### Computed density and formation energy: crystals of space group P4_2/mnm that contain oxygen

In the table, 8 crystals of space group P4_2/mnm that contain oxygen are given with their density and formation energy, which were obtained from r2SCAN calculations in VASP.

```
crystal  density (g/cm³)  formation energy (eV/atom)
HfNb2O6             7.04                      -3.135
Ta2NiO6             8.42                      -2.721
Ta2PdO6             8.68                      -2.412
Ta2PtO6            10.00                      -2.288
MgBi2O6             7.78                      -1.424
SbO2                6.31                      -1.301
ZnBi2O6             8.30                      -1.081
BiO2                8.66                      -1.043
```

- For Ta2PtO6, a density of 10.00 g/cm³ is calculated, which is the highest in the table. The lowest density is that of SbO2, 6.31 g/cm³.
- Between formation energy and density, no clear connection can be made out for these crystals.
- The mean density is 9.03 g/cm³ for the 3 crystals that contain tantalum and 7.62 g/cm³ for all others.
- When one element is replaced by the next one down its group, the density rises at each step: Ta2NiO6 8.42 g/cm³, Ta2PdO6 8.68 g/cm³, Ta2PtO6 10.00 g/cm³.